The values in this table come from PBEsol calculations in VASP 6.6.1 and cover the effective electron mass, band gap and effective hole mass of 6 crystals that contain aluminium. The crystal structures come from a prior relaxation with r2SCAN. The mean atomic mass column derives from the formula of each crystal, not from the calculations.

| crystal | structure | electron mass (mₑ) | band gap (eV) | hole mass (mₑ) | mean atomic mass (u) |
|---|---|---|---|---|---|
| Sc2AlN3 | C2/m | 0.2 | 0.4 | 0.3 | 26 |
| Al3InSb2P2 | R3m | 0.1 | 0.4 | 0.2 | 63 |
| Al3Ga4As7 | Cm | 0.1 | 1.0 | 0.1 | 63 |
| Al5InSbAs3P2 | P1 | 0.2 | 1.2 | 0.3 | 55 |
| AlInO3 | R-3c | 0.3 | 2.1 | 2.0 | 38 |
| Ba3AlPO7 | P6_3mc | 0.5 | 3.4 | 1.4 | 48 |

Crystals with a larger effective electron mass mostly have a larger effective hole mass as well. Ba3AlPO7 departs from this tendency: its effective electron mass is larger than that of AlInO3 (0.5 mₑ against 0.3 mₑ), yet its effective hole mass is smaller (1.4 mₑ against 2.0 mₑ).